## Crystals of space group P4/mmm and their calculated lattice parameter a and effective electron mass

Calculated lattice parameter a and effective electron mass for 9 crystals of space group P4/mmm are given in the table. The calculations used vdW-DF-C09 as implemented in SIESTA 5.4.2.

| crystal | a (Å) | electron mass (mₑ) |
|---|---|---|
| YH2F | 4.233 | 0.76 |
| SrZrSnPbO6 | 4.131 | 0.39 |
| SrHfSnPbO6 | 4.114 | 0.39 |
| SrTiSnPbO6 | 4.019 | 0.45 |
| Mg2HfTiO6 | 3.953 | 0.29 |
| SrTi2SnO6 | 3.906 | 0.59 |
| Ca2SO | 3.739 | 0.38 |
| RbTlH2 | 3.410 | 0.20 |
| ScAlN2 | 3.045 | 0.22 |

RbTlH2 shows the smallest effective electron mass (0.20 mₑ), and YH2F the largest (0.76 mₑ). There is a general tendency for the effective electron mass to be larger in crystals whose lattice parameter a is larger, with some departures. This does not hold for SrZrSnPbO6 and SrTi2SnO6. Although the lattice parameter a of SrZrSnPbO6 is larger (4.131 Å compared with 3.906 Å), its effective electron mass is smaller (0.39 mₑ compared with 0.59 mₑ). Although the lattice parameter a is almost identical for Mg2HfTiO6 (3.953 Å) and SrTi2SnO6 (3.906 Å), the effective electron mass differs markedly: 0.29 mₑ against 0.59 mₑ.

These results say nothing about whether all the crystals can be made, and a number of them are purely hypothetical.